# Table of elastic constant C12 and shear modulus for crystals of space group P-43m

Below are 9 crystals of space group P-43m, each with its elastic constant C12 and shear modulus as calculated with PET-OMat-S+D3(BJ) in UPET.

| crystal | C12 (GPa) | shear modulus (GPa) |
|---|---|---|
| SnBr4 | 6 | 1.3 |
| SnI4 | 2 | 4.4 |
| Mg4Te3Se | 36 | 10.9 |
| Cd4Te3Se | 38 | 12.0 |
| In4Sb3P | 38 | 20.1 |
| Ga3InSb4 | 36 | 24.9 |
| Zn4TeSe3 | 48 | 25.9 |
| In4SbP3 | 44 | 26.8 |
| Al4As3P | 58 | 40.9 |

Crystals with a higher shear modulus mostly have a higher elastic constant C12 too. Compare Ga3InSb4 and Cd4Te3Se. The shear modulus of Ga3InSb4 is higher, 24.9 GPa against 12.0 GPa, but its elastic constant C12 is lower: 36 GPa against 38 GPa. The shear modulus ranges from 1.3 GPa for SnBr4 up to 40.9 GPa for Al4As3P. If we group by whether the crystals contain phosphorus, the 3 that do average 29.3 GPa in shear modulus, and the others 13.2 GPa.